Elastic constant C11 and volume per atom of crystals that contain sodium

All values below are calculated results, not measurements: elastic constant C11 and volume per atom of 9 crystals that contain sodium, obtained with PET-OMat-S using UPET 0.3.1.

```
crystal          structure  C11 (GPa)  volume per atom (Å³)
NaGaS2              I4/mcm         40                  20.8
NaLi2ZrCuSe4         P-42m         43                  26.7
NaLiSe        half-Heusler         50                  22.8
NaCuCl2             P4/mmm         55                  19.3
NaLiAg2Te2           P-3m1         55                  24.6
NaZnCuTe2            P-4m2         67                  26.3
NaInPtPb             F-43m         72                  21.4
NaBiSeS                R3m         77                  26.0
NaScNi4Si2           P-6m2        198                  15.3
```

There is no discernible trend of volume per atom with elastic constant C11 among these entries. Of all entries, NaScNi4Si2 has the highest elastic constant C11, at 198 GPa. NaGaS2 has the lowest, at 40 GPa.